This table gives calculated values of the mean nearest-neighbour distance, formation energy and density for 15 crystals that contain gallium. The calculations used PBEsol and were carried out in VASP 6.6.1.

| crystal | mean nearest-neighbour distance (Å) | formation energy (eV/atom) | density (g/cm³) |
|---|---|---|---|
| YGaIn2Te6 (P-6m2) | 2.88 | -0.2842 | 5.613 |
| AlGa3In4Sb8 (I-4m2) | 2.71 | -0.0815 | 5.480 |
| Ti2GaCuSe6 (R3) | 2.50 | -0.7254 | 5.828 |
| Ga4Sb2AsP (P-42m) | 2.47 | -0.1892 | 5.259 |
| Al7GaNi4 (R3m) | 2.43 | -0.4363 | 4.599 |
| Ga2CdSe4 (Aem2) | 2.43 | -0.5689 | 5.341 |
| Al4GaAs2P3 (P1) | 2.38 | -0.4818 | 3.272 |
| VGaS4 (Cmmm) | 2.32 | -0.5190 | 3.763 |
| Mg2Be9Ga (P-62m) | 2.30 | 0.3501 | 2.484 |
| Ga4As2PN (P-42m) | 2.18 | -0.2233 | 5.241 |
| YGa3N4 (Pmmm) | 2.14 | -0.4889 | 6.798 |
| Ga4InSb2N3 (Cm) | 2.11 | -0.0952 | 6.162 |
| YSc4Al4GaN10 (C2) | 2.09 | -1.4892 | 4.756 |
| AlGaIn2AsN3 (Amm2) | 2.06 | -0.1408 | 5.805 |
| GaB3P4 (Amm2) | 2.01 | -0.2114 | 3.460 |

The values of the density span the interval between 2.484 g/cm³, found for Mg2Be9Ga, and 6.798 g/cm³, found for YGa3N4. No evident connection between the mean nearest-neighbour distance and the density can be discerned in these data. On average, the density is 5.752 g/cm³ for the 5 crystals that contain nitrogen and 4.510 g/cm³ for the others.